The minimum direct gaps of crystals that contain magnesium

Collected here are the minimum direct gaps of 13 crystals that contain magnesium, as obtained from G0W0@PBE calculations in VASP 6.6.1. Relaxed structures were taken from a prior step with PBE. No calculation is needed for the mean atomic mass, which is given by the formula.

| crystal | structure | mean atomic mass (u) | minimum direct gap (eV) |
|---|---|---|---|
| MgHfZnSiO6 | R3 | 39 | 5.91 |
| Mg2TiSiO6 | R3 | 22 | 5.76 |
| MgO | P6_3/mmc | 20 | 5.48 |
| Mg3ZnO4 | Cmmm | 25 | 5.33 |
| Mg3ZnO4 | R-3m | 25 | 5.14 |
| MgS | rock salt | 28 | 5.06 |
| MgS2 | R-3m | 29 | 2.43 |
| Mg2ZnCdO4 | Pm | 36 | 2.41 |
| NaMgAs | P4/nmm | 41 | 1.74 |
| MgCdTeS | P3m1 | 74 | 1.64 |
| MgGeSeS | R3m | 52 | 1.62 |
| Mg3AsP | Cmme | 36 | 1.19 |
| MgCd2Te2Se | P3m1 | 97 | 1.08 |

MgHfZnSiO6 has the largest minimum direct gap in the table, 5.91 eV, and MgCd2Te2Se the smallest minimum direct gap, 1.08 eV. In most cases, a crystal with a larger minimum direct gap has a lower mean atomic mass. An exception to the tendency is found in MgHfZnSiO6 and Mg3ZnO4 (R-3m), where the minimum direct gap is larger for MgHfZnSiO6 (5.91 eV versus 5.14 eV) while the mean atomic mass of MgHfZnSiO6 is higher (39 u versus 25 u). Taken on their own, the 6 crystals that contain oxygen give a mean minimum direct gap of 5.00 eV, against 2.11 eV for the rest.